**Calculated surface energy and mean nearest-neighbour distance of films that contain oxygen**

The table covers 15 films that contain oxygen. Its columns give the surface energy and mean nearest-neighbour distance. Every value comes from a calculation with MACE-MPA-0+D3(BJ) in MACE.

| crystal | crystal structure | film | surface energy (J/m²) | mean nearest-neighbour distance (Å) |
|---|---|---|---|---|
| CdTiO3(10-11) | R-3 | 8.7 Å | 1.280 | 1.925 |
| TiGe2O6(001) | C2 | 17.3 Å | 0.725 | 1.762 |
| K4IrO4(100) | I4/m | 11.7 Å | 0.677 | 2.247 |
| ZrHfO4(010) | Cmmm | 10.4 Å | 1.226 | 2.043 |
| In2O3(010) | Pbcn | 8.4 Å | 1.603 | 2.124 |
| HfGeO4(100) | Cmmm | 6.6 Å | 0.835 | 1.897 |
| TaNbO5(010) | P2_1/m | 7.7 Å | 0.797 | 1.882 |
| YTaO4(001) | P2_1 | 5.3 Å | 2.230 | 2.035 |
| Bi2SeO2(101) | I4/mmm | 11.2 Å | 0.720 | 2.378 |
| Ba3In2O6(101) | I4/mmm | 4.1 Å | 0.872 | 2.265 |
| MgGeO3(100) | C2/m | 6.2 Å | 0.572 | 1.833 |
| BaHgO2(11-20) | R-3m | 8.4 Å | 0.544 | 2.139 |
| SnSiO4(100) | P-42_1m | 9.1 Å | 1.256 | 1.761 |
| Y2O3(0001) | P-3m1 | 17.3 Å | 1.078 | 2.281 |
| Li2TaNbO6(11-20) | R-3 | 10.4 Å | 1.232 | 1.911 |

For YTaO4(001), the surface energy is 2.230 J/m². No other crystal here reaches that. At the other end stands BaHgO2(11-20), with 0.544 J/m². Here the surface energy does not follow the mean nearest-neighbour distance in any clear pattern. The crystals that contain tantalum number 3. They have a mean surface energy of 1.420 J/m². For the rest it is 0.949 J/m².